**Calculated defect formation energy, outward shift of the neighbours and maximum shift of a host atom of point defects in crystals that contain selenium**

The table lists the defect formation energy, outward shift of the neighbours and maximum shift of a host atom of 12 point defects in crystals that contain selenium, calculated with PET-OMAD-S+D3(BJ) in UPET 0.3.1.

| crystal | crystal structure | defect | defect formation energy (eV) | mean outward shift of neighbours (Å) | max. shift of a host atom (Å) |
|---|---|---|---|---|---|
| W2Se3S | P3m1 | S-on-Se antisite (site 3 of 3), cell of 24 atoms | −0.7 | −0.02 | 0.02 |
| WMoSeS3 | P3m1 | S vacancy (site 2 of 3), cell of 23 atoms | 3.6 | −0.01 | 0.03 |
| W4Se7S | P3m1 | S-on-Se antisite (site 6 of 7), cell of 36 atoms | −0.7 | −0.04 | 0.04 |
| Bi3Te2Se | P3m1 | Se-on-Bi antisite (site 6 of 6), cell of 36 atoms | −0.2 | −0.03 | 0.07 |
| GaCuSe2 | I-42d | Ga-on-Cu antisite, cell of 32 atoms | 1.2 | 0.09 | 0.13 |
| WMoSe4 | P-3m1 | Se-on-Mo antisite, cell of 36 atoms | 4.6 | 0.11 | 0.17 |
| Sb2As2Te3Se3 | R3m | Sb vacancy (site 1 of 2), cell of 29 atoms | 1.5 | −0.15 | 0.26 |
| In4Se3S | P3m1 | S vacancy, cell of 31 atoms | 2.7 | −0.30 | 0.30 |
| Mg4TeSe3 | R3m | Se vacancy (site 2 of 3), −3% biaxial strain in the (0001) plane, cell of 31 atoms | 4.0 | −0.22 | 0.40 |
| ZnCd3HgSe5 | Cm | Zn vacancy, cell of 39 atoms | 2.8 | −0.24 | 0.41 |
| GeSnSeS3 | C2/m | S vacancy (next to 2 Ge and 1 Sn), cell of 23 atoms | 1.7 | 0.09 | 0.70 |
| Sn2SeS3 | Cm | Sn vacancy (next to 5 S and 1 Se), +0.75% biaxial strain in the (100) plane, cell of 35 atoms | 3.2 | 0.16 | 0.99 |

The defect formation energy does not follow the outward shift of the neighbours in any evident manner here. Among the crystals listed, the Sn vacancy in Sn2SeS3 has the largest outward shift of the neighbours, at 0.16 Å, and the S vacancy in In4Se3S the smallest outward shift of the neighbours, at −0.30 Å.